Point defects in crystals that contain tantalum: maximum shift of a host atom, defect formation energy and outward shift of the neighbours

For 11 point defects in crystals that contain tantalum, we calculated the maximum shift of a host atom, defect formation energy and outward shift of the neighbours with r2SCAN+D3(BJ), using the unnamed plane-wave code, and collect the results here.

| crystal | crystal structure | defect | max. shift of a host atom (Å) | defect formation energy (eV) | mean outward shift of neighbours (Å) |
|---|---|---|---|---|---|
| Hf3TaSe6S2 | P2/m | Se vacancy (next to 1 Hf and 2 Ta), cell of 35 atoms | 0.49 | 2.74 | 0.41 |
| HfTaTeSe3 | Pm | Se vacancy (site 5 of 6), cell of 23 atoms | 0.48 | 3.15 | 0.37 |
| TiTaMo2S8 | Pmm2 | S vacancy (next to 2 Mo and 1 Ti), cell of 23 atoms | 0.49 | 2.47 | 0.16 |
| TaWMoS6 | P3m1 | S vacancy (site 1 of 6), cell of 35 atoms | 0.33 | 3.05 | 0.16 |
| TaPt3Se4S4 | P3m1 | Pt vacancy (site 1 of 3), cell of 35 atoms | 0.33 | 4.14 | 0.11 |
| ZrTa5C6 | P-3m1 | Zr vacancy, cell of 47 atoms | 0.07 | 6.14 | 0.05 |
| TaNb3VN5 | P3m1 | N vacancy (site 4 of 5), cell of 39 atoms | 0.02 | 5.01 | 0.01 |
| TaWSeS3 | P3m1 | S vacancy (site 2 of 6), cell of 35 atoms | 0.07 | 3.99 | -0.01 |
| TaNb3Se4S4 | P3m1 | Nb vacancy (site 1 of 3), cell of 35 atoms | 1.14 | 5.51 | -0.02 |
| Ta3W4 | R3 | W vacancy (site 2 of 2), cell of 34 atoms | 0.14 | 4.40 | -0.06 |
| Zr2TaGe2 | P4/mbm | Zr vacancy, cell of 39 atoms | 0.21 | 4.41 | -0.10 |

As the defect formation energy rises, the outward shift of the neighbours mostly drops, though not in every case. Despite a defect formation energy of 6.14 eV, higher than the 4.40 eV of the W vacancy in Ta3W4, the Zr vacancy in ZrTa5C6 has an outward shift of the neighbours of 0.05 Å, which is larger than the -0.06 Å of the W vacancy in Ta3W4. Another exception is the Nb vacancy in TaNb3Se4S4. Compared with the Zr vacancy in Zr2TaGe2, it has a higher defect formation energy, 5.51 eV against 4.41 eV, yet an outward shift of the neighbours that is larger, -0.02 Å against -0.10 Å. Of all entries, the Zr vacancy in ZrTa5C6 has the highest defect formation energy, at 6.14 eV, and the S vacancy in TiTaMo2S8 the lowest, at 2.47 eV. The defects are neutral, and their energies are for atoms exchanged with the pure elements.